# Table of work function and density of states near the Fermi level for sheets that contain selenium

The table below lists the work function and density of states near the Fermi level of 6 sheets that contain selenium, as I calculated them with PBE in PySCF. I had relaxed the crystal structures with PBE+D3(BJ) before these calculations.

```
crystal,form,work function (eV),DOS within 0.2 eV of the Fermi level (states/eV per atom)
TiSnSe2S2,2 layers,5.904,0.244
TiSe2,2 layers,5.398,0.280
MoTeSe,2 layers,4.697,0.335
MoSnSe2S2,single layer,5.780,0.363
TaSnSe2S2,2 layers,5.468,0.402
CuSe,2 layers,5.478,0.718
```

The work function and the density of states near the Fermi level do not appear to be related in any clear way here.